For 8 crystals of three elements, the Young's modulus, volume per atom and density of states near the Fermi level were calculated with PBEsol in the unnamed code. The results are listed in the table below.

```
crystal                Young's modulus (GPa)  volume per atom (Å³)  DOS within 0.2 eV of the Fermi level (states/eV per atom)
Al2CuRu3 (P-3m1)                         278                  12.9                                                       1.07
Ta3WMo2 (P4/mmm)                         223                  16.4                                                       0.68
NiPt2Sn (P4/mmm)                         217                  15.0                                                       0.40
CoCuGe2 (Pmn2_1)                         152                  13.5                                                       0.40
La2CoO4 (I4/mmm)                         178                  12.8                                                       0.38
GaCu3N (Pm-3m)                            92                  12.0                                                       0.37
CuAgPt (half-Heusler)                     80                  16.2                                                       0.31
BaPt4Si4 (I4/m)                          135                  18.2                                                       0.29
```

No crystal in the table exceeds the Young's modulus of Al2CuRu3, which is 278 GPa, and none falls below that of CuAgPt, which is 80 GPa. With some exceptions, the crystals with higher densities of states near the Fermi level are also those with higher Young's moduli. CoCuGe2 and La2CoO4 run against this tendency. Although the density of states near the Fermi level of CoCuGe2 is higher, 0.40 states/eV per atom as against 0.38 states/eV per atom, its Young's modulus (152 GPa) is lower than that of La2CoO4 (178 GPa).